The table lists transverse speed of sound, shear modulus and minimum direct gap for 9 crystals of two elements, calculated with PBEsol in the unnamed plane-wave code.

| crystal | structure | transverse speed of sound (km/s) | shear modulus (GPa) | minimum direct gap (eV) |
|---|---|---|---|---|
| CdP4 | P2_1/c | 2.8 | 30 | 0.351 |
| MgS | wurtzite | 2.9 | 18 | 3.306 |
| ZrS2 | P2_1/c | 3.0 | 39 | 0.849 |
| AlN | NiAs type | 6.8 | 188 | 5.060 |
| SbO2 | C2/c | 3.1 | 63 | 2.354 |
| Co3O4 | Fd-3m | 3.6 | 82 | 0.195 |
| SiGe | P2_1 | 3.5 | 54 | 0.786 |
| La2Se3 | P-3m1 | 1.7 | 16 | 1.677 |
| FeP2 | Pnnm | 5.6 | 167 | 0.681 |

Crystals with a higher shear modulus tend to have a higher transverse speed of sound as well, though not in every case. The tendency does not hold for CdP4 and MgS. Although the shear modulus of CdP4 is higher (30 GPa compared with 18 GPa), its transverse speed of sound of 2.8 km/s is lower than the 2.9 km/s of MgS. The transverse speed of sound ranges from 1.7 km/s for La2Se3 to 6.8 km/s for AlN.